The table below lists the band gap and ionisation energy of 6 films with (100) faces. All values were calculated with PBE0 in the unnamed code. The crystal structures had been relaxed beforehand with PBEsol.

| crystal | crystal structure | film | band gap (eV) | ionisation energy (eV) |
|---|---|---|---|---|
| NaScZn4N4(100) | P2/m | 11.5 Å | 2.5 | 4.264 |
| Bi2SeO2(100) | I4/mmm | 7.7 Å | 2.8 | 5.610 |
| ScTaO4(100) | Cmmm | 13.3 Å | 3.0 | 8.166 |
| CeYAg2Se4(100) | C2/m | 12.3 Å | 3.1 | 5.932 |
| KLaTi2O6(100) | I-42m | 10.9 Å | 4.7 | 7.564 |
| TiO2(100) | Pbcn | 9.1 Å | 4.8 | 9.345 |

Among these crystals, NaScZn4N4(100) had the lowest ionisation energy (4.264 eV) and TiO2(100) the highest (9.345 eV). Crystals with a higher ionisation energy generally also had a larger band gap. An exception to this tendency was ScTaO4(100): its ionisation energy was higher than that of CeYAg2Se4(100) (8.166 eV against 5.932 eV), yet its band gap was smaller (3.0 eV against 3.1 eV).